Computed minimum direct gaps of selected crystals that contain bromine

We report calculated minimum direct gaps for 12 crystals that contain bromine. Calculations used PBE in SIESTA. Input structures were relaxed with r2SCAN in a separate step. Mean atomic masses are derived from the formulae and do not result from the calculations.

| crystal | structure | mean atomic mass (u) | minimum direct gap (eV) |
|---|---|---|---|
| InBr | Cmcm | 97.4 | 1.369 |
| Cs2PtBr6 | Fm-3m | 104.5 | 1.237 |
| K2SeBr6 | Fm-3m | 70.7 | 1.869 |
| Rb2SiI5Br | I4mm | 101.5 | 0.234 |
| TlBr | Cmcm | 142.1 | 2.163 |
| CsCuBr3 | C222_1 | 87.2 | 0.420 |
| Cs2CdPbBr6 | P4/mmm | 106.5 | 2.056 |
| NaBr | Cmcm | 51.4 | 3.935 |
| Cs2MgPbBr6 | P4/mmm | 97.7 | 2.084 |
| NaBrO3 | P2_13 | 30.2 | 4.489 |
| Cs2ZnPbBr6 | P4/mmm | 101.8 | 2.043 |
| AgBr | Cmcm | 93.9 | 1.611 |

Among the listed crystals, minimum direct gap is largest for NaBrO3 (4.489 eV) and smallest for Rb2SiI5Br (0.234 eV). Within this table, minimum direct gap does not follow mean atomic mass in any evident way. Rb2SiI5Br and Cs2ZnPbBr6 have nearly equal mean atomic mass (101.5 u and 101.8 u) but clearly different minimum direct gap (0.234 eV and 2.043 eV).